The data set covers 7 point defects in crystals that contain sulfur. For each of them the density of states near the Fermi level and distance to the site's neighbours were calculated in VASP 6.6.1 with r2SCAN, and the results are listed in the table.

```
crystal,crystal structure,defect,DOS within 0.4 eV of the Fermi level (states/eV per atom),mean distance to neighbours (Å)
Co9S8,Fm-3m,"Mn-doped, cell of 34 atoms",0.512,2.277
NiSbS,P2_13,"Cu-doped, cell of 24 atoms",0.385,2.542
Cu3AsS4,P-43m,"Se-doped, cell of 32 atoms",0.350,2.399
Nb2CS2,–,"25% P, sheet",0.324,2.540
TaS2,–,"Cl-doped, sheet, cell of 36 atoms",0.317,2.734
TaPbS2,P6_3/mmc,"Sb-doped, cell of 32 atoms",0.284,2.874
Cd4Se3S,Pm-3m,25% In,0.132,2.834
```

As a rule, though not without exceptions, the crystals whose density of states near the Fermi level is higher are those whose distance to the site's neighbours is smaller. Set against Se-doped Cu3AsS4, Cu-doped NiSbS breaks the pattern: with 0.385 states/eV per atom its density of states near the Fermi level is higher than the 0.350 states/eV per atom of Se-doped Cu3AsS4, but with 2.542 Å its distance to the site's neighbours is larger than the 2.399 Å of Se-doped Cu3AsS4.